**Table of crystals that contain selenium with volume per atom, formation energy and density**

I computed volume per atom, formation energy and density for 18 crystals that contain selenium with PBE, using GPAW 26.7.0. The results are in the table.

```
crystal               volume per atom (Å³)  formation energy (eV/atom)  density (g/cm³)
ZnW6SiSe6 (P-6)                      19.51                     −0.0100            10.15
MgCu2Se2 (P-4m2)                     20.26                     −0.4742             5.07
RuTeSe (Pmn2_1)                      20.94                     −0.3572             8.13
InAuSeS (R3m)                        21.44                     −0.1821             8.19
HfWSe8 (P422)                        23.37                     −0.4728             7.06
BaLi2Se2 (I4/mmm)                    23.54                     −1.5470             4.36
GaAgSeS (Pc)                         24.01                     −0.4776             4.99
HgSnSe2 (R-3m)                       25.85                     −0.2638             7.66
LiGaSe2 (Ibam)                       26.31                     −0.8390             3.70
Ge2Sb2Se5 (Cm)                       27.01                     −0.2171             5.35
Na4Bi3SbSe8 (R-3m)                   27.17                     −0.7085             5.62
SnPbSeS (P4/mmm)                     27.39                     −0.4759             6.62
Zn3Hg3Te2Se3S (P31m)                 28.19                     −0.3757             6.49
Cd6TeSe2S3 (P31m)                    28.64                     −0.5961             5.10
CdSn2Te2Se (P3m1)                    29.58                     −0.3211             6.40
Mg2CdTe2Se (P3m1)                    32.29                     −0.8392             4.24
HgPbSe2 (P3m1)                       35.39                     −0.2947             6.64
Sr3GeSe (P3m1)                       36.27                     −0.8547             3.80
```

The density and the formation energy tend to rise together in this table. HfWSe8 and Ge2Sb2Se5 go against this. HfWSe8 has the higher density (7.06 g/cm³ against 5.35 g/cm³), yet its formation energy is lower: −0.4728 eV/atom against −0.2171 eV/atom. ZnW6SiSe6 has the highest formation energy in the table, −0.0100 eV/atom. BaLi2Se2 has the lowest, −1.5470 eV/atom. Whether each of these crystals can be made is open. Calculations of this kind do not answer it, and some crystals are purely theoretical.